**Crystals of space group I-4m2 and their maximum zone-centre phonon frequency without LO shift, mean nearest-neighbour distance and minimum optical phonon frequency**

For 21 crystals of space group I-4m2, we calculated the maximum zone-centre phonon frequency without LO shift, mean nearest-neighbour distance and minimum optical phonon frequency with SevenNet-0, running SevenNet. Here is what came out.

```
crystal	max. phonon at Γ, no LO shift (cm⁻¹)	mean nearest-neighbour distance (Å)	min. optical phonon at Γ (cm⁻¹)
Zn4CdO5	502	2.03	62.24
LiBeAgS2	585	2.39	-76.44
ZrPtRuSi2	495	2.49	78.47
Ga5AsP4	326	2.39	59.76
SrMnAuAs2	153	2.78	-40.21
Y2CuPSe2	272	2.62	31.85
Ga5SbP4	322	2.41	48.10
Mg4SbI2N	699	2.54	-305.34
TiTaO4	508	2.00	82.79
MgZn4O5	590	2.00	87.44
HfVO4	574	1.99	-232.06
HfCoPtSi2	545	2.44	80.21
Cd5S4O	320	2.48	36.95
InNiAu2	136	2.88	64.62
Ce2SiSnO8	821	1.89	77.26
Sc2TeSe2	269	2.67	41.31
ZrSi4Ge5	346	2.44	13.63
Si4Ge5Pb	343	2.47	27.20
Zn4CdS5	289	2.39	53.88
SnSiO4	825	1.85	13.89
AlIn6As7	309	2.64	28.48
```

As a rough rule here, the higher the maximum zone-centre phonon frequency without LO shift, the smaller the mean nearest-neighbour distance. The trend does not hold for Mg4SbI2N compared with Ga5AsP4. With 699 cm⁻¹ against 326 cm⁻¹, Mg4SbI2N has the higher maximum zone-centre phonon frequency without LO shift, but its mean nearest-neighbour distance of 2.54 Å is larger than that of Ga5AsP4, which is 2.39 Å. With a maximum zone-centre phonon frequency without LO shift of 502 cm⁻¹ for Zn4CdO5 and 495 cm⁻¹ for ZrPtRuSi2, the two are close, yet the mean nearest-neighbour distance is 2.03 Å for Zn4CdO5 and 2.49 Å for ZrPtRuSi2. Where the table gives a negative frequency, the frequency is really imaginary, so that structure is not stable in the form shown.